## Table of elastic constant C12, maximum zone-centre phonon frequency without LO shift and elastic constant C13 for crystals that contain cadmium

Below are 18 crystals that contain cadmium with their elastic constant C12, maximum zone-centre phonon frequency without LO shift and elastic constant C13. All values are calculated, with SevenNet-l3i5+D3(BJ) in SevenNet 0.13.0.

```
crystal      structure  C12 (GPa)  max. phonon at Γ, no LO shift (cm⁻¹)  C13 (GPa)
MgCd3Te2Se2       P3m1       38.6                                252.87      30.76
K2CdCl2F2       P4/mmm       14.1                                386.44       5.30
Cd2AsI             R3m       34.3                                199.89      16.47
Cd2GeSnO6           R3      148.7                                695.07     107.84
MgCdSn2O6           R3      128.9                                615.19      82.23
KCdHCO3          P-6m2       61.0                               1429.20      28.38
MgZn2Cd3Te6       P3m1       35.5                                255.63      27.87
Zn4CdTe5           R3m       36.1                                186.50      31.09
MgHf2CdO6           R3      145.3                                659.88      84.38
CdGeCl6             R3       19.0                                302.98       3.57
K2CdBr2F2       P4/mmm       16.3                                347.61       4.00
Cs3CdCl5        I4/mcm        7.3                                267.17      10.28
ZnCd3Te2Se2       P3m1       40.6                                191.63      32.83
MgCd4O5            R3m       83.2                                558.64      86.23
CdTe          wurtzite       36.4                                144.68      29.99
Mg4Cd3Se3S4        R3m       44.5                                368.12      38.08
Li2CdGeSe4       I-42m       38.1                                370.64      32.77
CdSnO3             R32      143.1                                611.04      98.26
```

The elastic constant C12 of Cd2GeSnO6, 148.7 GPa, is the highest in the table, and that of Cs3CdCl5, 7.3 GPa, is the lowest. I find that a higher elastic constant C12 usually goes with a higher elastic constant C13 here.

One deviation concerns KCdHCO3 and Li2CdGeSe4: with 61.0 GPa against 38.1 GPa, KCdHCO3 has the higher elastic constant C12, yet its elastic constant C13, 28.38 GPa, is lower than the 32.77 GPa of Li2CdGeSe4. A mean elastic constant C12 of 140.2 GPa is found for the 3 crystals that contain tin, against 43.4 GPa for the remaining ones.